**Crystals that contain nitrogen and their calculated densities of states near the Fermi level**

For 9 crystals that contain nitrogen, the densities of states near the Fermi level were obtained from HSE06 calculations in the unnamed plane-wave code and are collected in the following table. The structures used here were obtained from a preceding relaxation with PBEsol. No calculation is involved in the mean atomic mass, which is fixed by the formula of each compound.

\begin{tabular}{lrr}
\hline
crystal & mean atomic mass (u) & DOS within 0.2 eV of the Fermi level (states/eV per atom) \\
\hline
Gd2BiN (P4/nmm) & 134.4 & 0.05 \\
Ti2Ta3N5 (P-6m2) & 70.9 & 0.14 \\
TiMoN2 (Pnnm) & 43.0 & 0.29 \\
TiMo3N4 (P-6m2) & 49.0 & 0.32 \\
HfMoN2 (Pnnm) & 75.6 & 0.33 \\
Ta3NbN2 (P3m1) & 110.6 & 0.34 \\
In2BiN (P4/nmm) & 113.2 & 0.36 \\
Ta3VN2 (P3m1) & 103.6 & 0.36 \\
Zr2Mo3N5 (P-6m2) & 54.0 & 0.37 \\
\hline
\end{tabular}

No clear relation between the density of states near the Fermi level and the mean atomic mass is apparent in this table. The highest density of states near the Fermi level in the table is found for Zr2Mo3N5 (0.37 states/eV per atom), and the lowest for Gd2BiN (0.05 states/eV per atom).